For 7 crystals of the CdI2 type I calculated the density of states near the Fermi level and Fermi velocity with optB88-vdW, using VASP, and the following table sets out the results. The crystal structures had been relaxed beforehand with a different method, PBE+D3(BJ). The mean atomic mass is taken from the formula, so it is not a calculated result like the rest of the table.

<table>
<tr><th>crystal</th><th>mean atomic mass (u)</th><th>DOS within 0.2 eV of the Fermi level (states/eV per atom)</th><th>mean Fermi velocity (×10⁵ m/s)</th></tr>
<tr><td>IrS2</td><td>85.45</td><td>0.5</td><td>4.24</td></tr>
<tr><td>NbS2</td><td>52.34</td><td>0.6</td><td>4.73</td></tr>
<tr><td>TiCl2</td><td>39.59</td><td>0.7</td><td>2.77</td></tr>
<tr><td>TaSe2</td><td>112.96</td><td>0.5</td><td>5.60</td></tr>
<tr><td>PdS2</td><td>56.85</td><td>0.3</td><td>4.24</td></tr>
<tr><td>VSe2</td><td>69.63</td><td>0.8</td><td>2.98</td></tr>
<tr><td>ZrTe2</td><td>115.47</td><td>0.3</td><td>5.26</td></tr>
</table>

At one end of the range in Fermi velocity stands TaSe2 with 5.60 ×10⁵ m/s, at the other TiCl2 with 2.77 ×10⁵ m/s. Where the Fermi velocity is higher, the mean atomic mass is mostly higher as well. Not every pair fits. For NbS2 and VSe2 the Fermi velocity is 4.73 ×10⁵ m/s and 2.98 ×10⁵ m/s, the mean atomic mass 52.34 u and 69.63 u, so NbS2 has the lower mean atomic mass in spite of its higher Fermi velocity.